## Crystals of two elements, volume per atom and maximum zone-centre phonon frequency without LO shift

Listed below are the volume per atom and maximum zone-centre phonon frequency without LO shift of 13 crystals of two elements, as calculated with PET-MAD-S 1.6 in UPET. Keep in mind that the mean atomic mass comes from the chemical formula, not from the calculations.

```
crystal               volume per atom (Å³)  mean atomic mass (u)  max. phonon at Γ, no LO shift (cm⁻¹)
Ca3Al (Fm-3m)                       31.127                    37                                 199.6
In5Sn (R32)                         26.274                   115                                 108.8
Mg2Sn (antifluorite)                25.639                    56                                 220.7
SnP (I4mm)                          22.367                    75                                 270.8
AlP (zinc blende)                   20.524                    29                                 433.6
Ge4C (Imma)                         18.577                    61                                 636.2
ZnS2 (Pa-3)                         17.470                    43                                 503.9
Ge3C (C2/m)                         16.849                    57                                 983.3
NbC (rock salt)                     11.392                    52                                 408.8
CuO (zinc blende)                   11.152                    40                                 297.0
MgF2 (fluorite)                      9.906                    21                                 413.5
MgB2 (P6/mmm)                        9.376                    15                                 602.9
RuB2 (Pmmn)                          8.954                    41                                 801.6
```

The maximum zone-centre phonon frequency without LO shift and the volume per atom tend to move in opposite directions: where the maximum zone-centre phonon frequency without LO shift is higher, the volume per atom is usually smaller. An exception: Ge4C has a maximum zone-centre phonon frequency without LO shift of 636.2 cm⁻¹ and CuO one of 297.0 cm⁻¹, so the maximum zone-centre phonon frequency without LO shift of Ge4C is higher. Even so, the volume per atom of Ge4C (18.577 Å³) is larger than that of CuO (11.152 Å³). Looking at the maximum zone-centre phonon frequency without LO shift column, the values range from 108.8 cm⁻¹ for In5Sn up to 983.3 cm⁻¹ for Ge3C.